Calculated formation energy, volume per atom and density for crystals that contain nickel

I ran vdW-DF-cx calculations in SIESTA on 8 crystals that contain nickel to get their formation energy, volume per atom and density. The table gives the results.

| crystal | formation energy (eV/atom) | volume per atom (Å³) | density (g/cm³) |
|---|---|---|---|
| Ni2CuSn (Pmm2) | -0.088 | 13.12 | 9.5 |
| FeNi (P4/mmm) | -0.060 | 10.80 | 8.8 |
| SrTiNi2P2 (R3m) | -0.791 | 17.00 | 5.1 |
| Ni5AuSn2 (Amm2) | -0.054 | 13.60 | 11.1 |
| Ni2Ru3 (P4/mmm) | 0.165 | 12.35 | 11.3 |
| NiPt (P4/mmm) | -0.083 | 12.97 | 16.2 |
| Zn3Ni3Sn2 (Pmm2) | -0.048 | 14.58 | 8.7 |
| NiAuSn8 (C222) | -0.102 | 24.36 | 8.2 |

On the whole, the density is lower where the volume per atom is larger. An exception I find is Ni5AuSn2, whose volume per atom (13.60 Å³) is larger than that of FeNi (10.80 Å³) while its density (11.1 g/cm³) is higher than that of FeNi (8.8 g/cm³). I find Ni5AuSn2 denser than FeNi even though its volume per atom is larger. This comes from the mean atomic mass, which is 91 u for Ni5AuSn2 and 57 u for FeNi. Ni2CuSn and NiPt are almost equal in volume per atom, at 13.12 Å³ and 12.97 Å³. Their densities, 9.5 g/cm³ and 16.2 g/cm³, are not. Of all entries, NiPt comes out with the highest density (16.2 g/cm³), while SrTiNi2P2 has the lowest (5.1 g/cm³).